The table below lists the calculated formation energy and mean nearest-neighbour distance of 16 crystals that contain iron, obtained with PBEsol in GPAW. Note on the columns: the mean atomic mass is derived from the formula, not from the calculations.

```
crystal             structure  formation energy (eV/atom)  mean nearest-neighbour distance (Å)  mean atomic mass (u)
BaFeO3       cubic perovskite                     -1.9754                                2.115                  48.2
FeCo8Se3S5               I4mm                     -0.4554                                2.198                  54.4
FeCo2Mo3B3               Amm2                     -0.4290                                2.210                  54.9
MnFe3                    R-3m                      0.0597                                2.400                  55.6
MnFe6Co                  Pmm2                     -0.0109                                2.388                  56.1
FeCo8Se4S4             I4/mmm                     -0.4289                                2.210                  57.1
FePtSi4                  R-3m                     -0.4695                                2.315                  60.5
CaFePbBiO6              F-43m                     -1.4052                                2.096                  60.8
Fe9CoPd2               P4/mmm                      0.0564                                2.483                  64.5
Fe2AsBr                 P-6m2                      0.0911                                2.414                  66.6
YZrFe4                  F-43m                     -0.1971                                2.628                  67.3
CrFeCoAg                F-43m                      0.5694                                2.578                  68.7
Fe12SnPbBi2             P-6m2                      0.2248                                2.527                  88.4
Fe2CoPt                 P-6m2                      0.0676                                2.506                  91.4
FeRu2Sn               Heusler                      0.0036                                2.663                  94.2
MnFe2NiPt2             P4/mmm                     -0.1026                                2.580                 102.6
```

- Of all entries, FeRu2Sn shows the largest mean nearest-neighbour distance, 2.663 Å, and CaFePbBiO6 the smallest, 2.096 Å.
- Looking down the table, the crystals with a higher mean atomic mass mostly show a larger mean nearest-neighbour distance as well.
- CaFePbBiO6 does not fit this tendency: its mean atomic mass is higher than that of MnFe3 (60.8 u against 55.6 u), yet its mean nearest-neighbour distance is smaller (2.096 Å against 2.400 Å).